I calculated the basal-plane Drude plasma energy and Fermi velocity for 17 crystals of space group P4/mmm that contain molybdenum with PBEsol, using the unnamed code, and list the results below.

| crystal | basal-plane Drude plasma energy (eV) | mean Fermi velocity (×10⁵ m/s) |
|---|---|---|
| Co2RuMo | 4.70 | 3.3 |
| InMo3 | 3.96 | 3.3 |
| Cu2RuMo | 7.09 | 3.5 |
| NbAlMo2 | 3.57 | 3.6 |
| Ti2GaMo | 4.56 | 3.7 |
| V3Mo | 7.39 | 3.8 |
| Nb2RuMo | 4.48 | 4.0 |
| Pt2WMo | 6.72 | 4.2 |
| Ti2RuMo | 6.93 | 4.9 |
| NbPtMo2 | 7.33 | 5.2 |
| Ru2WMo | 9.14 | 5.3 |
| PtWMo2 | 7.56 | 6.1 |
| TaMo3 | 7.78 | 6.8 |
| NbVMo2 | 8.04 | 6.8 |
| TaNbMo2 | 8.12 | 7.0 |
| Rh2WMo | 7.53 | 7.2 |
| TaW2Mo | 6.95 | 7.9 |

On the whole, the Fermi velocity rises with the basal-plane Drude plasma energy, though not for every pair. The tendency does not hold for Ru2WMo and TaW2Mo. Although Ru2WMo has the higher basal-plane Drude plasma energy, 9.14 eV compared with 6.95 eV, its Fermi velocity of 5.3 ×10⁵ m/s is lower than the 7.9 ×10⁵ m/s of TaW2Mo. There is a further exception in my results. For Cu2RuMo I obtain a basal-plane Drude plasma energy of 7.09 eV and a Fermi velocity of 3.5 ×10⁵ m/s, whereas for Nb2RuMo the values are 4.48 eV and 4.0 ×10⁵ m/s. So Cu2RuMo has the higher basal-plane Drude plasma energy, yet its Fermi velocity is lower than that of Nb2RuMo. Although the basal-plane Drude plasma energy of V3Mo (7.39 eV) is close to that of Rh2WMo (7.53 eV), their values of Fermi velocity, 3.8 ×10⁵ m/s and 7.2 ×10⁵ m/s, are well separated. Of all entries, Ru2WMo shows the highest basal-plane Drude plasma energy (9.14 eV) and NbAlMo2 the lowest (3.57 eV).